Crystals with the fluorite structure: calculated lattice parameter a and maximum zone-centre phonon frequency without LO shift

Here we give the lattice parameter a and maximum zone-centre phonon frequency without LO shift for 9 crystals with the fluorite structure. These are calculated values, obtained with PET-MAD-S 1.6 in UPET.

\begin{tabular}{lrr}
\hline
crystal & a (Å) & max. phonon at Γ, no LO shift (cm⁻¹) \\
\hline
AuSb2 & 6.82 & 96.1 \\
GePb2 & 7.17 & 91.3 \\
MgF2 & 4.92 & 413.5 \\
TiO2 & 4.80 & 588.2 \\
RuSi2 & 5.63 & 255.2 \\
PbF2 & 5.93 & 252.5 \\
HfO2 & 5.05 & 598.8 \\
ZrO2 & 5.08 & 576.2 \\
LaN2 & 5.76 & 313.6 \\
\hline
\end{tabular}

In this set, a larger lattice parameter a generally comes with a lower maximum zone-centre phonon frequency without LO shift, although the relation is not strict. The trend has exceptions. HfO2 has a larger lattice parameter a than MgF2 (5.05 Å against 4.92 Å), yet its maximum zone-centre phonon frequency without LO shift, 598.8 cm⁻¹, is higher than that of MgF2, 413.5 cm⁻¹. The lattice parameter a shows no consistent direction down the group in TiO2 4.80 Å, ZrO2 5.08 Å, HfO2 5.05 Å.